# Worked example: mean nearest-neighbour distance and formation energy of crystals of space group Pm

The table below lists the mean nearest-neighbour distance and formation energy of 12 crystals of space group Pm, all calculated with PBE+D3(BJ) in VASP 6.6.1.

| crystal | mean nearest-neighbour distance (Å) | formation energy (eV/atom) |
|---|---|---|
| Sn4Te7Se | 2.938 | -0.16 |
| Bi5Sb3Se12 | 2.763 | -0.34 |
| WMoTe4 | 2.738 | -0.16 |
| WMo3Te8 | 2.734 | -0.21 |
| Mo2Te3Se | 2.655 | -0.32 |
| TaPtAs2Br2 | 2.579 | -0.34 |
| Nb2Mo2TeSe7 | 2.571 | -0.69 |
| TiSn3Se3S5 | 2.561 | -0.63 |
| Mo4TeSe7 | 2.543 | -0.62 |
| HfPt3Se5S3 | 2.466 | -0.64 |
| Hf2W2SeS7 | 2.453 | -1.06 |
| AlGa3C2O2 | 1.927 | -0.67 |

Splitting the table, the mean formation energy is -0.78 eV/atom for the 3 crystals that contain sulfur and -0.39 eV/atom for the remaining ones. Crystals with a higher formation energy tend, on the whole, to have a larger mean nearest-neighbour distance as well. Compare WMo3Te8 with Bi5Sb3Se12. The formation energy of WMo3Te8 is higher (-0.21 eV/atom against -0.34 eV/atom), while its mean nearest-neighbour distance is smaller (2.734 Å against 2.763 Å).